Using GPAW with PBE, we calculated the work function and density of states near the Fermi level for 11 films with (110) faces. The table shows what came out. The calculations start from structures that had already been relaxed with PBEsol.

| crystal | crystal structure | film | work function (eV) | DOS within 0.2 eV of the Fermi level (states/eV per atom) |
|---|---|---|---|---|
| HfTaC2(110) | P4/mmm | 6.8 Å | 3.255 | 0.27 |
| LaC2(110) | I4/mmm | 13.8 Å | 2.404 | 0.31 |
| Al5Cu2(110) | – | 10 Å, Cu at the surface | 4.250 | 0.33 |
| TiVC2(110) | P4/mmm | 4.2 Å | 3.765 | 0.43 |
| PbBi(110) | P4/mmm | 9.8 Å | 3.523 | 0.59 |
| Sc2TaPd2Sb(110) | – | 9 Å, Ta at the surface | 3.813 | 0.79 |
| Al2CoRu(110) | P4/mmm | 8.2 Å | 4.778 | 0.88 |
| FeNi(110) | – | 9 Å, Fe at the surface | 4.622 | 0.89 |
| Zr4CuAgPt2(110) | – | 9 Å, Ag at the surface | 3.752 | 0.92 |
| Pt(110) | fcc | 12.5 Å | 5.356 | 1.80 |
| PdRh(110) | P4/mmm | 5.8 Å | 4.984 | 1.92 |

Pt(110) has the largest work function here, 5.356 eV, while LaC2(110) has the smallest work function, 2.404 eV. Crystals with a higher density of states near the Fermi level mostly have a larger work function as well. The tendency does not hold everywhere. Compare Zr4CuAgPt2(110) and Al5Cu2(110): the density of states near the Fermi level is 0.92 states/eV per atom for Zr4CuAgPt2(110) and 0.33 states/eV per atom for Al5Cu2(110), while the work function is 3.752 eV for Zr4CuAgPt2(110) and 4.250 eV for Al5Cu2(110), so the work function of Zr4CuAgPt2(110) is smaller. The mean work function is 3.141 eV for the 3 crystals that contain carbon and 4.385 eV for those that do not.